Each row is one of 14 crystals of space group P4/m. The columns give volume per atom, elastic constant C12, maximum zone-centre phonon frequency without LO shift and elastic constant C33. Every value was calculated with PET-OMat-S, using UPET 0.3.1.

| crystal | volume per atom (Å³) | C12 (GPa) | max. phonon at Γ, no LO shift (cm⁻¹) | C33 (GPa) |
|---|---|---|---|---|
| Li2TaPO6 | 9.695 | 130.78 | 924.76 | 422.7 |
| Li2TaAsO6 | 10.505 | 123.59 | 853.48 | 433.0 |
| Li4GaNi5 | 11.181 | 43.13 | 479.77 | 94.0 |
| Li2TaSbO6 | 11.530 | 120.87 | 842.19 | 443.5 |
| Li2TaNbO6 | 11.696 | 104.85 | 865.36 | 465.2 |
| Fe5Co4Pd | 12.004 | 105.65 | 261.67 | 186.3 |
| Zn4GaNi5 | 12.085 | 87.34 | 244.90 | 175.7 |
| Al5Rh4Ir | 13.546 | 123.66 | 366.46 | 300.0 |
| GaNi5Hg4 | 15.064 | 84.00 | 223.70 | 147.6 |
| Ga3W2 | 15.623 | 163.87 | 260.81 | 190.0 |
| MgTa11Si8 | 15.904 | 122.19 | 454.41 | 297.9 |
| Ta2Ga3 | 16.503 | 96.96 | 230.77 | 220.2 |
| MgHf11Si8 | 18.039 | 59.13 | 413.95 | 210.0 |
| Ta2In3 | 20.426 | 97.56 | 171.33 | 165.7 |

Sorting by maximum zone-centre phonon frequency without LO shift roughly reverses the order by volume per atom. The crystals with a higher maximum zone-centre phonon frequency without LO shift mostly show a smaller volume per atom. The trend fails for MgTa11Si8 and Zn4GaNi5. By maximum zone-centre phonon frequency without LO shift, MgTa11Si8 is ahead: 454.41 cm⁻¹ against 244.90 cm⁻¹. By volume per atom, the result is larger for MgTa11Si8: 15.904 Å³ against 12.085 Å³.

Along Li2TaPO6 9.695 Å³, Li2TaAsO6 10.505 Å³, Li2TaSbO6 11.530 Å³, one element moves down a group. The volume per atom goes up without a break. The 5 crystals that contain lithium have a mean volume per atom of 10.921 Å³. The others average 15.466 Å³. For volume per atom, Ta2In3 leads with 20.426 Å³. Li2TaPO6 comes last with 9.695 Å³.